Here we list maximum gap near the Fermi level and maximum atomic spin moment for 13 point defects in crystals that contain oxygen. The calculations used WC and were run in SIESTA. The crystal structures were relaxed with r2SCAN before these calculations.

```
crystal	crystal structure	defect	max. gap near the Fermi level (eV)	max. spin moment of an atom (μB)
Zr3GeO8	I-42m	Sc-doped, cell of 24 atoms	3.9	0.111
ZnO	rock salt	Zn vacancy, cell of 31 atoms	1.1	0.135
LaOF	R-3m	F vacancy, cell of 23 atoms	3.0	0.166
Mg2SiO4	P-3m1	Ga-doped, cell of 42 atoms	4.5	0.179
ScAsO4	I4_1/amd	As vacancy, cell of 35 atoms	1.4	0.436
GeO2	Pbcn	B-doped, cell of 24 atoms	1.5	0.467
La2O3	Ia-3	La vacancy (site 1 of 2), cell of 39 atoms	3.4	0.514
ZnIn4CdO8	F-43m	12.5% N	0.3	0.581
Ba3MoO6	C2/m	P-doped, cell of 30 atoms	0.6	0.582
LiNbO3	R3c	Pt-doped, cell of 70 atoms	1.0	0.694
YInO3	R32	Y vacancy, cell of 29 atoms	2.0	0.709
ScAl3O6	R3	8.33% N	3.3	0.732
SnSiO4	C222_1	Sn vacancy, cell of 23 atoms	2.1	0.871
```

In this table, the maximum atomic spin moment says little about the maximum gap near the Fermi level. The largest maximum gap near the Fermi level belongs to Ga-doped Mg2SiO4 (4.5 eV). The smallest maximum gap near the Fermi level belongs to ZnIn4CdO8 with 12.5% N (0.3 eV).